Listed below are the lattice parameter a and density of 13 crystals of the ReO3 type, as calculated with PBE using VASP. Unlike the other columns, the mean atomic mass is not obtained from the calculations but from the formula of each crystal.

| crystal | a (Å) | mean atomic mass (u) | density (g/cm³) |
|---|---|---|---|
| FeSi3 | 4.31 | 35.02 | 2.9 |
| Si3As | 4.88 | 39.79 | 2.3 |
| Si3Cl | 4.88 | 29.93 | 1.7 |
| TaSi3 | 4.90 | 66.30 | 3.7 |
| WSe3 | 4.94 | 105.19 | 5.8 |
| GaGe3 | 5.03 | 71.90 | 3.7 |
| SbS3 | 5.07 | 54.48 | 2.8 |
| HfSi3 | 5.11 | 65.69 | 3.3 |
| Hf3Te | 5.30 | 165.77 | 7.4 |
| Zn3Se | 5.42 | 68.78 | 2.9 |
| ZnBi3 | 5.49 | 173.08 | 7.0 |
| In3As | 5.72 | 104.85 | 3.7 |
| La3Hf | 5.91 | 148.81 | 4.8 |

Of the crystals listed, La3Hf has the largest lattice parameter a (5.91 Å) and FeSi3 the smallest lattice parameter a (4.31 Å). Where the lattice parameter a is larger, the mean atomic mass is mostly higher too. This trend is not followed by HfSi3 and WSe3. For HfSi3, the lattice parameter a is 5.11 Å and the mean atomic mass is 65.69 u, while for WSe3 they are 4.94 Å and 105.19 u. Thus the lattice parameter a of HfSi3 is larger, but its mean atomic mass is lower. In3As and Hf3Te constitute a further exception. The lattice parameter a of In3As (5.72 Å) is larger than that of Hf3Te (5.30 Å), but its mean atomic mass (104.85 u) is lower than that of Hf3Te (165.77 u).